Table of band gaps for crystals of space group P3m1

The table below lists the band gaps of 11 crystals of space group P3m1, as I calculated them with PBEsol in FLEUR MaX-R8.1. All calculations start from structures that I relaxed earlier with HSE06. The mean atomic mass is listed for reference and follows from the formula alone. With PBEsol, calculated band gaps usually come out smaller than measured values.

```
crystal	mean atomic mass (u)	band gap (eV)
ZnHgPbSe3	118.3	0.5
ZnCdPbSe3	103.7	1.0
AlAgTe2	97.5	0.0
AlInAs2	72.9	0.5
LiAlTe2	72.3	0.6
YBiO3	69.2	2.6
AgGaS2	60.4	0.8
Zr2HfSiC4	54.6	0.6
Mg5HgSe2S4	50.7	1.2
GeSiC2	31.2	1.6
SiC	20.0	1.6
```

The mean atomic mass and the band gap tend to move in opposite directions, with some exceptions. The tendency does not hold for YBiO3 and Mg5HgSe2S4. The mean atomic mass of YBiO3 is higher (69.2 u against 50.7 u), but its band gap (2.6 eV) is larger than that of Mg5HgSe2S4 (1.2 eV). Of the crystals listed, YBiO3 has the largest band gap (2.6 eV) and AlAgTe2 the smallest band gap (0.0 eV).